A comparison of volume per atom and formation energy for crystals that contain hafnium

In the following table I have gathered the volume per atom and formation energy of 18 crystals that contain hafnium, which were obtained from PBEsol calculations carried out in the unnamed plane-wave code. It should be said that the mean atomic mass does not come from the calculations but simply from the formula of each crystal.

```
crystal	structure	volume per atom (Å³)	mean atomic mass (u)	formation energy (eV/atom)
HfTiGa2As2	C2	16.5	86	-0.59
ZrHfV4	Cm	15.8	79	0.03
HfTiSnN3	I4mm	11.6	65	-0.93
ZrHf3Mo2N6	R3	11.1	75	-1.17
Hf4WC5	R-3m	11.7	96	-0.81
ZrHfNb2N4	Cmmm	11.0	64	-1.53
Zr5HfN8	I-4	15.5	53	-1.43
LiHf4CuS8	F-43m	19.5	74	-1.48
HfTi3CN3	Pm-3m	10.0	47	-1.68
HfWO5	Amm2	14.0	63	-2.64
HfPd3	Cu3Au type	15.5	124	-0.89
HfTi3Nb2N6	P3m1	10.1	49	-1.65
ZrHfMo2N4	P4/mmm	10.7	65	-1.07
HfTa3O8	Pmmm	11.9	71	-2.82
Hf3TaSiGe	Ama2	17.8	136	-0.69
HfCu3	P6_3/mmc	14.0	92	0.03
Hf8Mo4CN3	P-3m1	15.2	117	-0.65
HfTiNb2O8	Cm	12.4	45	-2.94
```

In most cases, the crystals with a higher formation energy are also the ones whose mean atomic mass is higher, so the two properties tend to rise together. When ZrHfV4 and HfPd3 are compared, the tendency is reversed: ZrHfV4 has the higher formation energy, 0.03 eV/atom against −0.89 eV/atom, yet its mean atomic mass is lower, 79 u against 124 u. A mean formation energy of −2.80 eV/atom is found for the 3 crystals that contain oxygen, against −0.97 eV/atom for all the others.